## Band gap and density, crystals of space group I-4

For 8 crystals of space group I-4, band gap and density as calculated with HSE06 using the unnamed plane-wave code.

\begin{tabular}{lrr}
\hline
crystal & band gap (eV) & density (g/cm³) \\
\hline
Lu2VBiO8 & 3.505 & 8.409 \\
Be2GeSnAs4 & 1.296 & 5.052 \\
AlGaCu2Se4 & 1.784 & 5.080 \\
GaAg2BSe4 & 1.921 & 5.758 \\
GaInCdTe4 & 1.803 & 5.587 \\
CuAgHgSiTe4 & 0.708 & 6.331 \\
ZnCu2GeSe4 & 1.151 & 5.446 \\
LiAgB2Se4 & 2.795 & 5.106 \\
\hline
\end{tabular}

Lu2VBiO8 has the largest band gap (3.505 eV), and CuAgHgSiTe4 has the smallest band gap (0.708 eV). Band gap and density show no clear relation in this table. For the 3 crystals that contain copper, the mean band gap is 1.214 eV, compared with 2.264 eV for the rest.